Crystals of three elements: density of states near the Fermi level and Fermi velocity

The numbers in this table are calculated, not measured: density of states near the Fermi level and Fermi velocity for 14 crystals of three elements, from PBE runs in FLEUR MaX-R8.1. The structures used here were relaxed with PBEsol first. For the mean atomic mass, the formula is all we need, so it isn't a result of the calculations.

| crystal | mean atomic mass (u) | DOS within 0.2 eV of the Fermi level (states/eV per atom) | mean Fermi velocity (×10⁵ m/s) |
|---|---|---|---|
| TiCoIr2 (P4mm) | 122.8 | 1.035 | 2.426 |
| ScHfCu2 (P4/mmm) | 87.6 | 1.108 | 2.616 |
| Nb2CrFe (P4/mmm) | 73.4 | 0.676 | 2.920 |
| FeCoNi2 (Cmmm) | 58.0 | 0.774 | 3.189 |
| TaSiC2 (P3m1) | 58.3 | 0.488 | 3.296 |
| CoCuAg (P3m1) | 76.8 | 0.815 | 3.852 |
| TaVC2 (P4/mmm) | 64.0 | 0.495 | 5.274 |
| TiWN (P3m1) | 81.9 | 0.404 | 5.406 |
| Zn2TeSe (P-6m2) | 84.3 | 0.222 | 5.479 |
| SrAlSi (P-6m2) | 47.6 | 0.409 | 5.780 |
| ScAlP2 (P4/mmm) | 33.5 | 0.175 | 5.999 |
| Al2CoAg (P4/mmm) | 55.2 | 0.318 | 6.873 |
| AlNiCu2 (F-43m) | 53.2 | 0.399 | 8.103 |
| InTlBi2 (P4/mmm) | 184.3 | 0.511 | 8.948 |

The Fermi velocity of InTlBi2 is highest in the table at 8.948 ×10⁵ m/s, while that of TiCoIr2 is lowest at 2.426 ×10⁵ m/s. In most cases the crystal with the higher density of states near the Fermi level has the lower Fermi velocity. InTlBi2 and Zn2TeSe don't fit this. The density of states near the Fermi level of InTlBi2 is higher (0.511 states/eV per atom vs. 0.222 states/eV per atom), but its Fermi velocity of 8.948 ×10⁵ m/s is higher than the 5.479 ×10⁵ m/s of Zn2TeSe. If we group the 4 crystals that contain aluminium on their own, their Fermi velocity averages 6.689 ×10⁵ m/s. The others average 4.341 ×10⁵ m/s. TiWN and AlNiCu2 have nearly the same density of states near the Fermi level (0.404 states/eV per atom and 0.399 states/eV per atom) but clearly different Fermi velocities: 5.406 ×10⁵ m/s and 8.103 ×10⁵ m/s.